Calculations with PBEsol+D3(BJ) in GPAW yield the band gaps of 10 crystals of space group P3m1 that contain phosphorus, which the table collects. Relaxation of the crystal structures had been done with PBEsol before the present calculations. The mean atomic mass is not a result of the calculations but follows directly from the formula. Whether every one of these crystals can actually be made is not settled by such calculations. Some are known only on paper.

| crystal | band gap (eV) | mean atomic mass (u) |
|---|---|---|
| In3Sb2P | 0.00 | 103.2 |
| Ga2In4As5P | 0.00 | 83.7 |
| GaInP2 | 0.65 | 61.6 |
| Al3AsP2 | 1.25 | 36.3 |
| Al2GaAs2P | 1.17 | 50.8 |
| Al3Sb2P | 0.32 | 59.2 |
| Ga3Sb2P | 0.00 | 80.6 |
| Ga3AsP2 | 1.24 | 57.7 |
| GaInSbP | 0.00 | 84.3 |
| In3AsP2 | 0.17 | 80.2 |

Taking the 4 crystals that contain antimony as a group, their mean band gap is 0.08 eV, against 0.75 eV for all others. Crystals with a higher mean atomic mass tend to have a smaller band gap, though not without exception. GaInP2 and Al3Sb2P depart from this pattern. The mean atomic mass is higher for GaInP2 (61.6 u) than for Al3Sb2P (59.2 u), yet the band gap of GaInP2, at 0.65 eV, is larger than the 0.32 eV found for Al3Sb2P.